Computed band gaps of crystals of space group R3

The values of band gaps below were calculated, not measured. They cover 14 crystals of space group R3 and were obtained with TPSS in VASP 6.6.1. All structures come from an earlier relaxation with r2SCAN. The mean atomic mass is not a result of the calculations. It follows from the formula.

| crystal | mean atomic mass (u) | band gap (eV) |
|---|---|---|
| Al3In3WO12 | 42.2 | 3.0 |
| Li2ZrSO6 | 23.3 | 3.1 |
| Li2ZrTeO6 | 32.9 | 3.4 |
| AlCoBi2O6 | 60.0 | 1.1 |
| CuPdSn2 | 101.8 | 0.0 |
| TiAlBi2O6 | 58.9 | 0.0 |
| Li2ZrSeO6 | 28.0 | 2.5 |
| Li2ZrWO6 | 38.5 | 3.3 |
| ScAlIn2O6 | 39.8 | 2.7 |
| AlFeBi2O6 | 59.7 | 1.0 |
| Cu3Au2PdSn6 | 116.9 | 0.0 |
| CuAuSn2 | 124.5 | 0.0 |
| Pd4Se5S3 | 76.4 | 0.0 |
| CsHgAs3O6 | 59.5 | 1.7 |

Sorting by the band gap roughly sorts the crystals by the mean atomic mass in reverse. One exception involves AlCoBi2O6 and TiAlBi2O6. Of the two, AlCoBi2O6 has the larger band gap, 1.1 eV to 0.0 eV. Its mean atomic mass, at 60.0 u, is higher than the 58.9 u of TiAlBi2O6. The mean band gap is 2.2 eV among the 10 crystals that contain oxygen. It is 0.0 eV among the others.